**Surface energy, band gap, density of states near the Fermi level and mean nearest-neighbour distance of films that contain selenium**

This table covers 9 films that contain selenium. It gives their surface energy, band gap, density of states near the Fermi level and mean nearest-neighbour distance, calculated with r2SCAN. The program was VASP.

```
crystal	crystal structure	film	surface energy (J/m²)	band gap (eV)	DOS within 0.2 eV of the Fermi level (states/eV per atom)	mean nearest-neighbour distance (Å)
Al2GaInTe3Se(010)	Immm	8.8 Å	0.282	0.000	0.39	2.841
GeSb2Te2Se2(10-11)	R-3m	7.1 Å	0.143	0.000	0.36	2.631
HfSe(11-20)	WC type	8.7 Å	1.592	0.000	0.50	2.665
YSe(001)	rock salt	11.4 Å	0.473	0.000	0.46	2.878
GaIn2Te2Se(11-20)	P3m1	4.2 Å	0.169	0.000	0.24	2.740
NiSe(10-10)	NiAs type	12.7 Å	0.538	0.000	0.61	2.452
In2TeSe(11-20)	R-3m	4.2 Å	0.271	0.000	0.43	2.794
KNi2Se2(101)	I4/mmm	3.7 Å	0.348	0.000	0.80	2.464
Cu2GeSe3(010)	Imm2	17.5 Å	0.322	0.000	0.11	2.361
```

YSe(001) has the largest mean nearest-neighbour distance in the table, 2.878 Å. Cu2GeSe3(010) has the smallest mean nearest-neighbour distance, 2.361 Å. In this table the mean nearest-neighbour distance and the surface energy show no clear relation.